## Calculated outward shift of the neighbours, maximum shift of a host atom and defect formation energy for point defects in crystals that contain selenium

The values in the table are computed ones: the outward shift of the neighbours, maximum shift of a host atom and defect formation energy of 12 point defects in crystals that contain selenium, from PET-OMat-S+D3(BJ) runs in UPET 0.3.1.

| crystal | crystal structure | defect | mean outward shift of neighbours (Å) | max. shift of a host atom (Å) | defect formation energy (eV) |
|---|---|---|---|---|---|
| BiSbTe2Se | P1 | Bi vacancy (next to 2 Se and 4 Te), cell of 29 atoms | 0.0 | 0.212 | 2.0 |
| Ga3InTe2Se2 | P3m1 | Ga-on-In antisite, cell of 32 atoms | -0.1 | 0.199 | -0.2 |
| In2SeS | R3m | Se vacancy, cell of 27 atoms | -0.3 | 0.388 | 2.0 |
| SbSeI | Pnma | I-on-Se antisite, cell of 24 atoms | 0.2 | 0.256 | 0.3 |
| WTeSe | P-6m2 | Se-on-Te antisite, cell of 24 atoms | 0.0 | 0.030 | -0.7 |
| Ga8Te3Se3S2 | P3m1 | Ga vacancy (site 2 of 8), cell of 47 atoms | -0.5 | 0.958 | 1.6 |
| In4Se3S | P3m1 | Se vacancy (site 2 of 3), cell of 31 atoms | -0.3 | 0.301 | 2.3 |
| ZnSe | zinc blende | Se vacancy, cell of 31 atoms | -0.2 | 0.745 | 2.3 |
| Ga8Se7S | P3m1 | Ga vacancy (site 5 of 8), cell of 47 atoms | -0.6 | 1.218 | 2.5 |
| HfSeS | P-3m1 | S vacancy, cell of 23 atoms | 0.1 | 0.066 | 4.1 |
| W2SeS3 | P3m1 | W vacancy (next to 3 S and 3 Se), cell of 23 atoms | 0.0 | 0.174 | 5.1 |
| Sb2Se3 | Pnma | Se vacancy (2-fold site), cell of 39 atoms | -0.2 | 0.180 | 1.2 |

We looked for a trend between the maximum shift of a host atom and the defect formation energy here and found none worth stating.